**Computed maximum atomic spin moment and gap between filled and empty levels of point defects in crystals that contain hafnium**

Using VASP and SCAN, the maximum atomic spin moment and gap between filled and empty levels were calculated for 13 point defects in crystals that contain hafnium. The results are tabulated below. All calculations start from structures relaxed with PBEsol.

```
crystal    crystal structure                                      defect  max. spin moment of an atom (μB)  gap between filled and empty levels (eV)
HfWO5                   Pmm2                                        5% N                              0.16                                     0.000
Hf5SiN8                F-43m                                      20% Al                              0.11                                     0.000
Hf5GeN8                   Pm                                     12.5% C                              0.40                                     1.360
HfO2                  P2_1/c                                     12.5% N                              0.50                                     0.582
Zr3HfO8                 Pmm2                  Nb-doped, cell of 24 atoms                              0.77                                     0.388
HfTi3O8                   P2  Ti vacancy (site 1 of 3), cell of 23 atoms                              0.68                                     0.061
Ba2ZrHfO6             P4/mmm                                     16.7% N                              0.59                                     0.000
ZrHfO4                I4_1md                Hf vacancy, cell of 23 atoms                              0.61                                     0.541
Sr2HfTiO6               I4/m                                     16.7% N                              0.56                                     0.000
Hf3TiO8                I-42m            F interstitial, cell of 25 atoms                              0.47                                     1.795
HfTiO4                Pmc2_1                Hf vacancy, cell of 23 atoms                              0.86                                     0.575
ZrHfTi2O8                 Pm                  Sb-doped, cell of 24 atoms                              0.24                                     0.839
Ba2HfTiO6              Fm-3m                Ba vacancy, cell of 29 atoms                              0.14                                     0.000
```

Although their gaps between filled and empty levels are almost equal, at 0.582 eV and 0.575 eV, HfO2 with 12.5% N and the Hf vacancy in HfTiO4 differ markedly in maximum atomic spin moment: 0.50 μB against 0.86 μB. No clear relation between the gap between filled and empty levels and the maximum atomic spin moment is apparent in this table.